This entry collects formation energy and volume per atom of 15 crystals of space group P4/nmm. We calculated everything with LDA, using the unnamed plane-wave code. The column for mean atomic mass is just taken from the formula, no calculation involved.

| crystal | mean atomic mass (u) | formation energy (eV/atom) | volume per atom (Å³) |
|---|---|---|---|
| TiAg | 77.87 | −0.0929 | 16.0 |
| CuAuSb | 127.43 | 0.1631 | 19.3 |
| LaBiTe2O | 123.82 | −1.6454 | 27.7 |
| CdAuSb | 143.71 | 0.0554 | 23.8 |
| LaBiSe2O | 104.37 | −1.8332 | 23.8 |
| LiAuSb | 108.56 | −0.1996 | 21.0 |
| LaFeAsSe | 87.16 | −1.0052 | 19.2 |
| GaAuSb | 129.48 | 0.0722 | 22.6 |
| AuPdSb | 141.72 | −0.0855 | 20.0 |
| LiLaSO | 48.48 | −2.6930 | 16.5 |
| AgAuSb | 142.20 | 0.1340 | 21.7 |
| LaFeAsS | 75.43 | −1.0984 | 18.6 |
| CoNiPt4 | 149.66 | −0.0700 | 13.3 |
| LaBiS2O | 85.60 | −1.9456 | 21.7 |
| LiTlSO | 64.84 | −0.7705 | 15.1 |

The formation energy of CuAuSb is highest in the table at 0.1631 eV/atom, while that of LiLaSO is lowest at −2.6930 eV/atom. On the whole, crystals with a higher formation energy also have a higher mean atomic mass, though not every pair follows this.

TiAg and LaBiTe2O don't fit this. The formation energy of TiAg is higher (−0.0929 eV/atom vs. −1.6454 eV/atom), but its mean atomic mass of 77.87 u is lower than the 123.82 u of LaBiTe2O. Same story for CuAuSb versus CoNiPt4. The formation energy of CuAuSb is higher, 0.1631 eV/atom compared with −0.0700 eV/atom, but its mean atomic mass is lower, at 127.43 u against 149.66 u for CoNiPt4. Down the group the formation energy goes up step by step, as LaBiS2O −1.9456 eV/atom, LaBiSe2O −1.8332 eV/atom, LaBiTe2O −1.6454 eV/atom shows.